A survey of crystals that contain tungsten: computed maximum zone-centre phonon frequency without LO shift, formation energy and minimum optical phonon frequency

The following table reports calculated values of the maximum zone-centre phonon frequency without LO shift, formation energy and minimum optical phonon frequency for 16 crystals that contain tungsten, obtained at the PBEsol level in VASP.

```
crystal	structure	max. phonon at Γ, no LO shift (cm⁻¹)	formation energy (eV/atom)	min. optical phonon at Γ (cm⁻¹)
Nb2W2CN	P4mm	652	-0.63	125
TiWC2	P-6m2	729	-0.38	257
WMoSi4	P2	451	-0.48	127
TaWMo2	P2/m	243	-0.09	146
MgPt2W	P4/mmm	283	-0.51	96
HfWO5	Cm	907	-2.70	58
Na2WO4	spinel	927	-2.17	90
TiCuW	P4/nmm	286	-0.13	110
ZrWTe8	P422	208	-0.30	57
WMoC	I-4m2	766	-0.09	132
NbWMo2	P2/m	263	-0.07	160
CoW3	Fm-3m	200	0.25	134
TaRhW2	P4/mmm	221	0.03	104
NbWMoSi6	Fmm2	413	-0.54	144
TaW3	Pm-3n	233	0.12	95
Ta3Al2W3	R32	322	-0.11	69
```

The maximum zone-centre phonon frequency without LO shift spans the range from 200 cm⁻¹ for CoW3 to 927 cm⁻¹ for Na2WO4. The data suggest that the maximum zone-centre phonon frequency without LO shift is generally lower in crystals whose formation energy is higher. A counterexample is provided by WMoC, whose formation energy is higher than that of MgPt2W (−0.09 eV/atom against −0.51 eV/atom) while its maximum zone-centre phonon frequency without LO shift is higher (766 cm⁻¹ against 283 cm⁻¹). Those 3 crystals in the table that contain carbon show a mean maximum zone-centre phonon frequency without LO shift of 716 cm⁻¹, the rest one of 381 cm⁻¹.